For 12 crystals of space group P4/mmm that contain selenium, the Young's modulus and elastic constant C11 given below were obtained from SevenNet-0 calculations performed with SevenNet.

| crystal | Young's modulus (GPa) | C11 (GPa) |
|---|---|---|
| NaInSe | 16.2 | 21.28 |
| CaCuSe2 | 27.5 | 106.80 |
| SnPb3Se4 | 48.2 | 65.62 |
| Cd2TeSe | 52.2 | 79.55 |
| SnPb3Te3Se | 53.4 | 65.76 |
| Pb2TeSe | 54.6 | 69.11 |
| GePb3Se4 | 58.8 | 75.90 |
| Sr6SeCN2 | 65.3 | 87.80 |
| Zn2TeSe | 70.3 | 99.52 |
| CdGeSe2 | 82.0 | 98.25 |
| MgZnSe2 | 82.6 | 111.53 |
| TiPbSeO2 | 134.9 | 250.09 |

Of all entries, TiPbSeO2 shows the highest elastic constant C11, 250.09 GPa, and NaInSe the lowest, 21.28 GPa. The data suggest that the elastic constant C11 is generally higher in crystals whose Young's modulus is higher. Not all crystals follow this pattern. The Young's modulus is higher for GePb3Se4 (58.8 GPa) than for CaCuSe2 (27.5 GPa), whereas the elastic constant C11 of GePb3Se4 (75.90 GPa) is lower than that of CaCuSe2 (106.80 GPa).